## Results for sheets that contain antimony: energy above the bulk, effective electron mass and effective hole mass

Below, the energy above the bulk, effective electron mass and effective hole mass are listed for 8 sheets that contain antimony. These values were obtained from calculations with LDA in CP2K 2026.2.

```
crystal	form	energy above the bulk (J/m²)	electron mass (mₑ)	hole mass (mₑ)
BiSbTe3	3 layers	0.312	0.1	0.5
Sn2BiSb3Te8	2 layers	0.261	0.1	0.3
SnSb2Te4	single layer	0.305	0.1	0.1
Bi2Sb2Te5S	single layer	0.273	0.1	0.4
InSbSe3	single layer	0.249	0.1	0.3
ScSbSe3	single layer	0.301	0.2	0.4
SbI3	2 layers	0.152	0.3	1.7
Ge3Sb2O9	2 layers	0.804	2.0	1.6
```

The highest energy above the bulk in the table is found for Ge3Sb2O9 (0.804 J/m²), and the lowest for SbI3 (0.152 J/m²). When the crystals are compared by energy above the bulk and by effective electron mass, no clear connection between the two is found.